### Computed minimum direct gap and layer spacing of sheets that contain indium

For 7 sheets that contain indium I calculated the minimum direct gap and layer spacing with HSE06+D3, running the calculations in VASP 6.6.1. The results are in the table that follows.

```
crystal       form  minimum direct gap (eV)  layer spacing (Å)
InBr3     2 layers                     4.12               6.61
AlIn2Se3  2 layers                     2.39               8.55
InSbS     2 layers                     2.25               5.78
InS       2 layers                     2.24               8.33
In2TeSe   2 layers                     1.62               9.09
InGeTe3   2 layers                     1.47               7.29
InSiTe3   3 layers                     1.24               7.26
```

Of all the crystals here, In2TeSe has the largest layer spacing (9.09 Å), while InSbS has the smallest (5.78 Å). There is no clear tendency linking the layer spacings and the minimum direct gaps of these crystals.